### Computed volumes per atom, crystals of two elements

The volumes per atom shown here were calculated for 14 crystals of two elements with the unnamed plane-wave code at the PBEsol+SOC level. The mean atomic mass is not a calculated result. It follows from the chemical formula.

| crystal | volume per atom (Å³) | mean atomic mass (u) |
|---|---|---|
| GaN (zinc blende) | 11.38 | 41.87 |
| ZrN (rock salt) | 11.80 | 52.62 |
| CdF2 (fluorite) | 13.01 | 50.14 |
| AlRu (CsCl type) | 13.19 | 64.03 |
| MnAl3 (Fm-3m) | 13.61 | 33.97 |
| Ir2P (antifluorite) | 14.13 | 138.47 |
| TiRu (CsCl type) | 14.16 | 74.47 |
| TiRh (P4/mmm) | 14.44 | 75.39 |
| SrO (rock salt) | 16.81 | 51.81 |
| WS2 (R3m) | 18.22 | 82.65 |
| AgBr (rock salt) | 22.85 | 93.89 |
| SnS2 (CdI2 type) | 23.37 | 60.94 |
| TlBr (rock salt) | 34.85 | 142.14 |
| PbI2 (CdI2 type) | 41.79 | 153.67 |

The volume per atom ranges from 11.38 Å³ for GaN to 41.79 Å³ for PbI2. Mean atomic mass and volume per atom mostly change together, with higher mean atomic masses going along with larger volumes per atom. Compare Ir2P and SnS2. With 138.47 u, the mean atomic mass of Ir2P is higher than the 60.94 u of SnS2, yet its volume per atom, 14.13 Å³, is smaller than 23.37 Å³.